This table holds calculated density and volume per atom for 7 crystals that contain aluminium. The calculations were done in VASP 6.6.1 at the PBE level. The mean atomic mass is given by the formula of each crystal and was not computed.

```
crystal,density (g/cm³),volume per atom (Å³),mean atomic mass (u)
Al2GaN3 (P-4m2),4.07,11.28,28
Al2OsN3 (R-3m),7.00,11.32,48
Al3BiO3 (R3m),5.32,15.08,48
AlAs (P6_3/mmc),3.75,22.56,51
Al2As3 (R-3m),4.78,19.38,56
AlMo3C (P-4m2),7.55,14.38,65
Al3Ga2Sb5 (Cm),4.56,30.20,83
```

- The largest volume per atom in the table belongs to Al3Ga2Sb5, at 30.20 Å³. The smallest belongs to Al2GaN3, at 11.28 Å³.
- In most cases, the crystals with a larger volume per atom are also those with a higher mean atomic mass.
- One exception is AlAs. Its volume per atom is larger than that of AlMo3C (22.56 Å³ against 14.38 Å³), and still its mean atomic mass, at 51 u, is lower than that of AlMo3C, at 65 u.